Listed here are 8 films that contain magnesium with their band gap, surface energy and electron affinity. The values were calculated with LDA, using VASP.

| crystal | crystal structure | film | band gap (eV) | surface energy (J/m²) | electron affinity (eV) |
|---|---|---|---|---|---|
| MgO(001) | rock salt | 6.2 Å | 3.63 | 1.17 | 1.894 |
| MgF2(001) | rutile | 6.0 Å | 6.24 | 1.20 | 2.278 |
| MgSiO3(10-11) | R-3 | 3.9 Å | 2.88 | 1.90 | 2.669 |
| MgTe(10-10) | wurtzite | 4.0 Å | 2.83 | 0.35 | 3.166 |
| MgZnO2(110) | P4/mmm | 8.4 Å | 1.36 | 1.01 | 3.392 |
| MgZn2S3(010) | Cm | 11.5 Å | 2.55 | 0.67 | 3.615 |
| MgSe(001) | rock salt | 13.6 Å | 1.72 | 0.48 | 3.731 |
| MgZn3CdS5(11-20) | R3m | 7.7 Å | 2.44 | 0.57 | 3.896 |

The electron affinity ranges from 1.894 eV for MgO(001) to 3.896 eV for MgZn3CdS5(11-20). On the whole, the band gap is smaller where the electron affinity is larger. Compared with MgZnO2(110), MgZn3CdS5(11-20) has the larger electron affinity (3.896 eV against 3.392 eV) and yet the larger band gap (2.44 eV against 1.36 eV). Among the entries, 3 crystals contain zinc. Their mean electron affinity is 3.634 eV, while that of the others is 2.748 eV.